### Minimum optical phonon frequency, density of states near the Fermi level and maximum zone-centre phonon frequency without LO shift of crystals of two elements

I ran LDA calculations in CP2K for 11 crystals of two elements, and the table gives the resulting minimum optical phonon frequency, density of states near the Fermi level and maximum zone-centre phonon frequency without LO shift.

```
crystal               min. optical phonon at Γ (cm⁻¹)  DOS within 0.2 eV of the Fermi level (states/eV per atom)  max. phonon at Γ, no LO shift (cm⁻¹)
YC2 (I4/mmm)                                   355.00                                                        0.2                                  1689
Al2Co (antifluorite)                           288.33                                                        0.6                                   334
Cu2C (antifluorite)                            225.10                                                        0.5                                   369
MnNi3 (Cu3Au type)                             224.08                                                        1.1                                   310
FeNi (P4/mmm)                                  214.78                                                        0.6                                   311
Al2Cu (P-3m1)                                  162.33                                                        0.2                                   350
Si3C (P3m1)                                    140.70                                                        0.2                                   720
Ni3Sb (P6_3/mmc)                               103.94                                                        0.8                                   276
TiGa (P4/nmm)                                  −41.91                                                        0.9                                   240
HgSb3 (Cu3Au type)                             −64.31                                                        0.7                                    74
AlP (P6_3/mmc)                                −259.62                                                        0.2                                   469
```

- With almost equal maximum zone-centre phonon frequency without LO shift, 310 cm⁻¹ for MnNi3 and 311 cm⁻¹ for FeNi, the two still differed clearly in density of states near the Fermi level, 1.1 states/eV per atom against 0.6 states/eV per atom.
- There was a general tendency for a higher maximum zone-centre phonon frequency without LO shift to go with a lower density of states near the Fermi level.
- This did not hold for MnNi3 compared with HgSb3. With a higher maximum zone-centre phonon frequency without LO shift of 310 cm⁻¹ against 74 cm⁻¹, MnNi3 still had a higher density of states near the Fermi level, 1.1 states/eV per atom against 0.7 states/eV per atom.
- For the 3 crystals that contain nickel, the density of states near the Fermi level averaged 0.8 states/eV per atom, compared with 0.4 states/eV per atom for the remaining ones.

Negative entries in the phonon frequency table were imaginary frequencies. Where they appeared, the structure was not stable in the form that was computed.